The Debye temperature, Young's modulus and band gap listed here for 8 crystals of three elements are calculated values. We obtained them with r2SCAN in GPAW. The column with the mean atomic mass was not calculated. It is simply worked out from the chemical formula.

```
crystal,structure,elastic Debye temperature (K),Young's modulus (GPa),band gap (eV),mean atomic mass (u)
NaAuTe,P6_3/mmc,148.8,34.2,0.000,115.9
Ca2LiIn,Heusler,294.9,53.0,0.000,50.5
NaCuAs,P6_3/mmc,268.9,55.5,0.000,53.8
GaAuTe2,I-42d,184.7,56.6,0.000,130.5
AlInP2,P3m1,388.8,104.5,1.794,50.9
Si5Ge2Sn,Amm2,454.2,138.1,0.356,50.5
Si3Ge2C,Cmc2_1,600.8,208.8,1.076,40.3
TiFeTe,half-Heusler,428.1,213.1,1.293,77.1
```

Across the table, a higher Debye temperature tends to go with a higher Young's modulus. Compare Ca2LiIn with GaAuTe2. Although Ca2LiIn has the higher Debye temperature (294.9 K, against 184.7 K), its Young's modulus of 53.0 GPa is lower than the 56.6 GPa of GaAuTe2. The Young's modulus ranges from 34.2 GPa for NaAuTe to 213.1 GPa for TiFeTe.